Here we collect calculated densities of states near the Fermi level for 12 crystals that contain niobium. The calculations used LDA and were run in SIESTA 5.4.2. Before these calculations, the structures were relaxed with a different method, PBEsol. Keep in mind that the mean atomic mass is taken from the formula and is not an outcome of the calculations.

| crystal | mean atomic mass (u) | DOS within 0.2 eV of the Fermi level (states/eV per atom) |
|---|---|---|
| Nb3Au (Pm-3n) | 119 | 1.4 |
| TiNb2O6 (P-3m1) | 37 | 0.7 |
| TaNbVN3 (P3m1) | 61 | 0.6 |
| Nb2VCN2 (P3m1) | 46 | 0.5 |
| NbGe2 (P6_222) | 79 | 0.4 |
| NbSi2 (P6_222) | 50 | 0.4 |
| Ta2NbC3 (P-3m1) | 82 | 0.3 |
| NbWGe4 (C2/m) | 95 | 0.3 |
| HfNbAl6 (C2/m) | 54 | 0.3 |
| Sr2ZrNbO6 (P4/mmm) | 46 | 0.2 |
| NbMoCN (C2) | 54 | 0.2 |
| TaNbAl6 (C2/m) | 54 | 0.1 |

The density of states near the Fermi level is highest for Nb3Au (1.4 states/eV per atom) and lowest for TaNbAl6 (0.1 states/eV per atom). The density of states near the Fermi level and the mean atomic mass do not appear to be related in any clear way for these crystals.